Below are the density of states near the Fermi level and defect formation energy of 7 point defects in crystals that contain germanium. They were calculated, not measured. The method was PBE+D3(BJ), and the program was VASP 6.6.1.

| crystal | crystal structure | defect | DOS within 0.4 eV of the Fermi level (states/eV per atom) | defect formation energy (eV) |
|---|---|---|---|---|
| Ge | diamond | F interstitial, cell of 33 atoms | 0.114 | -1.81 |
| Si2GeC | R3m | Si-on-C antisite (next to 3 Ge and 1 Si), cell of 32 atoms | 0.150 | -0.42 |
| GeSnSe4 | P2/m | Ge-on-Sn antisite, +1.5% biaxial strain in the (100) plane, cell of 24 atoms | 0.290 | 0.70 |
| GeSeS | P3m1 | Se vacancy (site 1 of 2), cell of 23 atoms | 0.241 | 0.79 |
| CdGe2SnTe2 | R3m | Ge vacancy (next to 1 Cd and 3 Ge), cell of 23 atoms | 0.374 | 1.08 |
| ZnSiGe2Te2 | R3m | Ge vacancy (next to 3 Ge and 1 Zn), cell of 23 atoms | 0.344 | 1.36 |
| GeSn3Se8 | C2/m | Sn vacancy (site 1 of 2), cell of 23 atoms | 0.260 | 2.96 |

The density of states near the Fermi level and the defect formation energy tend to rise together. This holds for most, though not necessarily all, entries. The Ge vacancy in CdGe2SnTe2 and the Sn vacancy in GeSn3Se8 go against this tendency. The Ge vacancy in CdGe2SnTe2 has the higher density of states near the Fermi level, 0.374 states/eV per atom against 0.260 states/eV per atom. Yet its defect formation energy is lower, 1.08 eV against 2.96 eV.

No crystal in the table exceeds the density of states near the Fermi level of the Ge vacancy in CdGe2SnTe2, which is 0.374 states/eV per atom. None falls below that of the F interstitial in Ge, which is 0.114 states/eV per atom. Taken together, the 3 crystals that contain tin average 0.308 states/eV per atom in density of states near the Fermi level. The remaining crystals average 0.212 states/eV per atom. The energies are for neutral defects. The pure elements serve as the source and sink of exchanged atoms.